Maximum gap near the Fermi level and maximum atomic spin moment for a set of point defects in crystals that contain gallium

The table below gives the maximum gap near the Fermi level and maximum atomic spin moment of 14 point defects in crystals that contain gallium, calculated with LDA in SIESTA. The structures were not relaxed in these calculations but had been relaxed with PBE before.

| crystal | crystal structure | defect | max. gap near the Fermi level (eV) | max. spin moment of an atom (μB) |
|---|---|---|---|---|
| MgAlGaO4 | R3m | 25% N | 1.11 | 0.91 |
| Ga4In2As5P | Pm | Ti-doped, cell of 24 atoms | 0.22 | 0.73 |
| Al3Ga2InN6 | P1 | Ga vacancy (site 2 of 2), cell of 35 atoms | 1.77 | 0.65 |
| Al2GaN3 | Cm | Ga vacancy (site 2 of 2), cell of 23 atoms | 2.20 | 0.63 |
| AlGaB4N6 | P3m1 | Pb-doped, cell of 48 atoms | 1.18 | 0.36 |
| GaTe | – | Ga vacancy, sheet, cell of 35 atoms | 0.65 | 0.26 |
| AlGaO3 | R32 | Pb-doped, cell of 40 atoms | 1.73 | 0.24 |
| GaSe | – | Ga vacancy, sheet, cell of 63 atoms | 1.55 | 0.23 |
| GaInO3 | P6_3/mmc | F interstitial, cell of 31 atoms | 1.40 | 0.23 |
| Al5GaN6 | R3 | Ge-doped, cell of 48 atoms | 3.17 | 0.21 |
| ScAlGa2N4 | P-42m | Ga interstitial, cell of 33 atoms | 0.83 | 0.15 |
| ScGaIn2O6 | R3 | Sr-doped, cell of 40 atoms | 1.84 | 0.10 |
| GaP | R-3m | Ga-on-P antisite, cell of 28 atoms | 0.45 | 0.00 |
| GaInP2 | Pmn2_1 | Ga-on-P antisite (next to 3 Ga and 1 In), −2.25% biaxial strain in the (001) plane, cell of 32 atoms | 0.28 | 0.00 |

The maximum gap near the Fermi level ranges from 0.22 eV for Ti-doped Ga4In2As5P to 3.17 eV for Ge-doped Al5GaN6. The maximum atomic spin moment does not follow the maximum gap near the Fermi level in any clear way here. Averaged over the 3 crystals that contain phosphorus, the maximum gap near the Fermi level is 0.32 eV. For the remaining crystals it is 1.58 eV.